Below are 9 crystals of three elements. Their volume per atom, net spin moment per atom and density come from calculations with r2SCAN, run in the unnamed plane-wave code. Unlike the other columns, the mean atomic mass was not computed. It is simply read off from the formula.

| crystal | structure | volume per atom (Å³) | net moment per atom (μB) | density (g/cm³) | mean atomic mass (u) |
|---|---|---|---|---|---|
| MgVO3 | Cmcm | 13.9 | 0.20 | 3.0 | 24.6 |
| NaCr2S4 | P2/m | 19.8 | 0.72 | 3.1 | 36.5 |
| Na2CuF4 | P2_1/c | 12.0 | 0.14 | 3.7 | 26.5 |
| LiCu2F5 | Cmcm | 12.0 | 0.25 | 4.0 | 28.6 |
| ScFeO3 | R32 | 10.9 | 0.00 | 4.5 | 29.8 |
| In2FeS4 | spinel | 21.4 | 0.57 | 4.6 | 59.1 |
| HfAl3Co4 | Im-3m | 12.5 | 0.13 | 8.2 | 61.9 |
| HoRu2Ge2 | I4/mmm | 17.8 | 0.73 | 9.6 | 102.5 |
| RuBiO3 | cubic perovskite | 12.3 | 0.22 | 9.6 | 71.6 |

- Most crystals with a larger net spin moment per atom also have a larger volume per atom. This is a tendency, not a strict rule.
- Not every pair fits. Compare LiCu2F5 (net spin moment per atom 0.25 μB, volume per atom 12.0 Å³) with HfAl3Co4 (net spin moment per atom 0.13 μB, volume per atom 12.5 Å³). The net spin moment per atom is larger for LiCu2F5, and yet the volume per atom is smaller.
- HoRu2Ge2 and In2FeS4 also go against the tendency. With 0.73 μB, the net spin moment per atom of HoRu2Ge2 is larger than the 0.57 μB of In2FeS4. Its volume per atom, however, is smaller, at 17.8 Å³ compared with 21.4 Å³.